Using Quantum ESPRESSO with PW91, we obtained the mean nearest-neighbour distance and maximum zone-centre phonon frequency without LO shift of 6 crystals that contain oxygen, listed in the table below. No calculation was needed for the mean atomic mass, which follows from the formula.

```
crystal	mean nearest-neighbour distance (Å)	mean atomic mass (u)	max. phonon at Γ, no LO shift (cm⁻¹)
CaSnO3 (cubic perovskite)	2.1980	41.36	713
TiO2 (P4_2/mnm)	1.9580	26.62	774
GeSnO3 (cubic perovskite)	2.1927	47.87	725
BaSnO3 (cubic perovskite)	2.2615	60.81	572
SrSnO3 (cubic perovskite)	2.2224	50.87	659
ZnO (rock salt)	2.1621	40.69	212
```

Crystals with a larger mean nearest-neighbour distance mostly have a higher mean atomic mass as well. An exception appears between CaSnO3 (mean nearest-neighbour distance 2.1980 Å, mean atomic mass 41.36 u) and GeSnO3 (mean nearest-neighbour distance 2.1927 Å, mean atomic mass 47.87 u). The mean nearest-neighbour distance is larger for CaSnO3, but its mean atomic mass is lower. Going down the group in the series CaSnO3 2.1980 Å, SrSnO3 2.2224 Å, BaSnO3 2.2615 Å, the mean nearest-neighbour distance increases at every step.